The table lists the elastic constant C13, elastic constant C33 and shear modulus of 15 crystals of two elements, calculated with PET-OMat-S in UPET 0.3.1. The mean atomic mass is derived from the composition and does not depend on the calculations.

| crystal | structure | C13 (GPa) | C33 (GPa) | mean atomic mass (u) | shear modulus (GPa) |
|---|---|---|---|---|---|
| MoN | P6_3/mmc | 216.15 | 738 | 55.0 | 203.05 |
| Ta2Mo3 | R-3m | 183.02 | 316 | 129.9 | 88.58 |
| TaRh | P4/nmm | 164.76 | 244 | 141.9 | 57.12 |
| WMo8 | I4/mmm | 156.38 | 443 | 105.7 | 114.77 |
| Ni3Pd | P-6m2 | 126.29 | 311 | 70.6 | 63.04 |
| FePd9 | P-6m2 | 111.00 | 257 | 101.4 | 40.40 |
| TiAs | NiAs type | 108.27 | 161 | 61.4 | 53.65 |
| NiSe | NiAs type | 83.43 | 158 | 68.8 | 27.38 |
| HfSi2 | P6_422 | 71.65 | 275 | 78.2 | 77.74 |
| SnC | wurtzite | 48.71 | 276 | 65.4 | 90.70 |
| InSn3 | I4/mmm | 35.66 | 48 | 117.7 | 5.10 |
| Ga2In3 | I4/mmm | 33.52 | 46 | 96.8 | 6.98 |
| Si5Ge7 | P3m1 | 26.92 | 153 | 54.1 | 51.25 |
| CaGe2 | R-3m | 26.21 | 80 | 61.8 | 35.03 |
| Mg2Co | CdI2 type | 21.87 | 120 | 35.8 | 14.06 |

Crystals with a higher shear modulus mostly have a higher elastic constant C33 as well. TiAs and FePd9 run against this tendency. The shear modulus is 53.65 GPa for TiAs and 40.40 GPa for FePd9, but the elastic constant C33 of TiAs, 161 GPa, is lower than that of FePd9, 257 GPa. In this set, InSn3 has the lowest shear modulus, 5.10 GPa, and MoN the highest, 203.05 GPa.